**The outward shift of the neighbours and maximum shift of a host atom of point defects in crystals that contain indium**

Here I collect 14 point defects in crystals that contain indium together with their outward shift of the neighbours and maximum shift of a host atom. All values come from my own r2SCAN calculations in the unnamed code.

| crystal | crystal structure | defect | mean outward shift of neighbours (Å) | max. shift of a host atom (Å) |
|---|---|---|---|---|
| MgIn4HgS8 | F-43m | S vacancy (next to 1 Hg and 3 In), cell of 27 atoms | -0.273 | 1.526 |
| MnInCu4 | P6_3mc | Cu-on-Mn antisite, cell of 36 atoms | -0.014 | 0.075 |
| In4Te3 | R-3m | Te vacancy (site 2 of 2), cell of 27 atoms | 0.013 | 0.239 |
| ScAlGaInO6 | R3 | Al-on-In antisite, cell of 40 atoms | -0.167 | 0.224 |
| Ti2InN | P6_3/mmc | N vacancy, cell of 31 atoms | 0.040 | 0.051 |
| In4Au | I4/mmm | Au vacancy, cell of 24 atoms | -0.047 | 0.374 |
| RbInS2 | I4/mcm | S vacancy, cell of 31 atoms | -0.196 | 0.239 |
| GaIn2Sb3 | P3m1 | In vacancy (site 2 of 2), cell of 23 atoms | -0.316 | 0.341 |
| GaIn2P3 | P3m1 | P vacancy (site 6 of 6), cell of 35 atoms | -0.057 | 0.612 |
| GaInSe2 | – | In-on-Ga antisite, sheet, cell of 48 atoms | 0.161 | 0.210 |
| Ga4In3Sb6As | Cm | Sb vacancy (site 2 of 6), cell of 27 atoms | -0.360 | 1.046 |
| Hf3InN4 | Pm-3m | Hf vacancy, cell of 31 atoms | 0.092 | 0.171 |
| AlIn2AsP2 | P3m1 | P-on-In antisite (next to 3 As and 1 P), cell of 24 atoms | -0.049 | 0.106 |
| Al3InN4 | P3m1 | N vacancy (site 3 of 4), cell of 31 atoms | 0.002 | 0.077 |

I find the largest outward shift of the neighbours for the In-on-Ga antisite in GaInSe2, at 0.161 Å, and the smallest for the Sb vacancy in Ga4In3Sb6As, at -0.360 Å. On the whole, crystals with a larger maximum shift of a host atom have a smaller outward shift of the neighbours, though the rule is not strict. I would point to the Te vacancy in In4Te3 and the P-on-In antisite in AlIn2AsP2 as a case that goes against this. Although the Te vacancy in In4Te3 has the larger maximum shift of a host atom (0.239 Å, compared with 0.106 Å), its outward shift of the neighbours (0.013 Å) is larger than that of the P-on-In antisite in AlIn2AsP2 (-0.049 Å). If I average the outward shift of the neighbours over the 3 crystals that contain nitrogen, I get 0.045 Å. For the rest the mean is -0.119 Å.